Calculated elastic constant C33 and lattice parameter a across crystals of space group P-42m that contain nitrogen

Calculations with PET-OMAD-S in UPET supply the elastic constant C33 and lattice parameter a of the 13 crystals of space group P-42m that contain nitrogen gathered in the following table.

| crystal | C33 (GPa) | a (Å) |
|---|---|---|
| AlGaIn2N4 | 228.55 | 4.68 |
| Al6GaBN8 | 294.94 | 4.31 |
| In4AsPN2 | 118.53 | 5.48 |
| Sc6AlInN8 | 181.84 | 4.80 |
| B4AsPN2 | 418.55 | 4.14 |
| Al4AsPN2 | 172.65 | 4.95 |
| Al4SbAsN2 | 146.85 | 4.80 |
| Al2GaInN4 | 233.71 | 4.56 |
| Y6AlInN8 | 132.12 | 5.11 |
| Ga4AsPN2 | 175.13 | 5.02 |
| Al2GaSbN4 | 197.73 | 4.65 |
| ScAl2GaN4 | 243.40 | 4.51 |
| YAl2GaN4 | 215.10 | 4.61 |

As a rule, the elastic constant C33 tends to be lower where the lattice parameter a is larger. An exception appears with Ga4AsPN2 and Al4SbAsN2. Although Ga4AsPN2 has the larger lattice parameter a (5.02 Å against 4.80 Å), its elastic constant C33 of 175.13 GPa is higher than the 146.85 GPa of Al4SbAsN2.